### Films that contain aluminium: band gap and surface energy

The band gap and surface energy given here for 14 films that contain aluminium are computed values. They come from PBE calculations carried out with VASP.

| crystal | crystal structure | film | band gap (eV) | surface energy (J/m²) |
|---|---|---|---|---|
| Al2NiPt(110) | Pmmm | 4.2 Å | 0.000 | 1.306 |
| Al4In(110) | I4/mmm | 8.5 Å | 0.000 | 0.646 |
| AlNi(110) | CsCl type | 6.1 Å | 0.000 | 1.573 |
| InAlN2(11-20) | P3m1 | 5.0 Å | 0.653 | 1.457 |
| Al2TeC(11-20) | R3m | 5.5 Å | 0.187 | 0.670 |
| AlInPt(110) | half-Heusler | 8.8 Å | 0.000 | 0.894 |
| AlGa3Bi2As2(010) | Cm | 4.3 Å | 1.121 | 0.306 |
| AlCu5(100) | C2/m | 19.0 Å | 0.000 | 1.352 |
| AlInAs2(11-20) | R3m | 4.2 Å | 1.755 | 0.431 |
| Al2Cd(100) | I4/mmm | 9.1 Å | 0.000 | 0.636 |
| Al3Co(110) | P4/mmm | 3.9 Å | 0.000 | 1.615 |
| AlGa4As5(010) | Cm | 6.1 Å | 0.351 | 0.632 |
| Al2In3Sb3As2(100) | Imm2 | 6.7 Å | 0.157 | 0.467 |
| AlSb(110) | zinc blende | 4.4 Å | 1.429 | 0.452 |

Of all crystals listed, Al3Co(110) has the highest surface energy (1.615 J/m²). AlGa3Bi2As2(010) has the lowest surface energy (0.306 J/m²). In this table, the band gap mostly falls as the surface energy rises. A few crystals may depart from this. The trend does not hold for InAlN2(11-20) and Al2Cd(100). InAlN2(11-20) has a higher surface energy than Al2Cd(100) (1.457 J/m² and 0.636 J/m²). Its band gap of 0.653 eV is still larger than the 0.000 eV of Al2Cd(100). 4 crystals in the table contain arsenic. Their mean surface energy is 0.459 J/m². The remaining crystals average 1.060 J/m².